Computed net spin moment per atom and work function of selected films with (11-20) faces that contain copper

The calculations used PBEsol as implemented in VASP 6.6.1. They were carried out for 16 films with (11-20) faces that contain copper. The table gives the resulting net spin moment per atom and work function.

| crystal | crystal structure | film | net moment per atom (μB) | work function (eV) |
|---|---|---|---|---|
| Ti3Al3Cu3Ir(11-20) | – | 8 Å, Ti at the surface | 0.043 | 4.0 |
| NiCu3(11-20) | R-3m | 5.0 Å | 0.098 | 4.5 |
| MgZnCuO3(11-20) | P3m1 | 6.4 Å | 0.158 | 5.0 |
| NiCu(11-20) | WC type | 3.7 Å | 0.272 | 4.6 |
| Ni3Cu2Pt(11-20) | – | 7 Å, Pt at the surface | 0.328 | 5.1 |
| CoCu2Ag(11-20) | P-6m2 | 5.2 Å | 0.403 | 4.4 |
| Al3Co3Cu3Ir(11-20) | – | 8 Å, Co at the surface | 0.424 | 4.6 |
| CoCu3(11-20) | R-3m | 3.7 Å | 0.438 | 4.5 |
| CoCu2Ru(11-20) | P3m1 | 5.1 Å | 0.444 | 4.5 |
| CrCuS2(11-20) | R3m | 3.5 Å | 0.750 | 4.8 |
| CoCuPt(11-20) | P3m1 | 4.0 Å | 0.759 | 4.9 |
| CoCu(11-20) | WC type | 9.9 Å | 0.811 | 4.5 |
| FeNiCu(11-20) | P3m1 | 3.7 Å | 1.169 | 4.4 |
| Co2Cu(11-20) | CdI2 type | 3.7 Å | 1.205 | 4.5 |
| FeCu(11-20) | R-3m | 4.9 Å | 1.354 | 4.3 |
| Co6Cu(11-20) | R-3m | 6.1 Å | 1.464 | 4.6 |

The largest net spin moment per atom in the table belongs to Co6Cu(11-20), with 1.464 μB. The smallest belongs to Ti3Al3Cu3Ir(11-20), with 0.043 μB. Sorting the crystals by net spin moment per atom does not put them in any clear order of work function.